Crystals that contain tin: minimum direct gap and effective electron mass

This file holds minimum direct gap and effective electron mass for 12 crystals that contain tin. The values come from vdW-DF2 calculations run in SIESTA 5.4.2. The crystal structures were relaxed with PBEsol before these calculations. Note on mean atomic mass: it is derived from the formula alone.

| crystal | structure | minimum direct gap (eV) | mean atomic mass (u) | electron mass (mₑ) |
|---|---|---|---|---|
| SnSiO4 | I4_1md | 2.369 | 35 | 0.3 |
| TiZn2SnO6 | R3 | 2.966 | 39 | 1.3 |
| ZnSnO3 | Pca2_1 | 0.855 | 46 | 0.2 |
| SnPb4TeSe4 | R3m | 0.394 | 139 | 0.1 |
| SiSn3O8 | R-3 | 1.250 | 43 | 0.2 |
| Ge3Sn3N8 | R3 | 0.834 | 49 | 0.2 |
| ZrHfSnPbO6 | F-43m | 2.242 | 69 | 0.3 |
| Sn3N4 | I-43d | 0.476 | 59 | 0.1 |
| SrSn2PbO6 | I-42m | 1.869 | 63 | 0.4 |
| MgSnO3 | Pca2_1 | 1.760 | 38 | 0.3 |
| SnPbO3 | Pca2_1 | 2.176 | 75 | 0.6 |
| Al2Ga2SnO8 | C2/m | 2.811 | 34 | 0.3 |

Sorting by minimum direct gap roughly sorts by effective electron mass too. Crystals with a larger minimum direct gap mostly have a larger effective electron mass. Compare Al2Ga2SnO8 and SnPbO3. Al2Ga2SnO8 has the larger minimum direct gap, 2.811 eV against 2.176 eV. But its effective electron mass is smaller, 0.3 mₑ against 0.6 mₑ.

SnSiO4 and SrSn2PbO6 are another exception. SnSiO4 has the larger minimum direct gap (2.369 eV against 1.869 eV), but its effective electron mass is smaller: 0.3 mₑ against 0.4 mₑ. The minimum direct gap is largest for TiZn2SnO6 and smallest for SnPb4TeSe4. The values are 2.966 eV and 0.394 eV.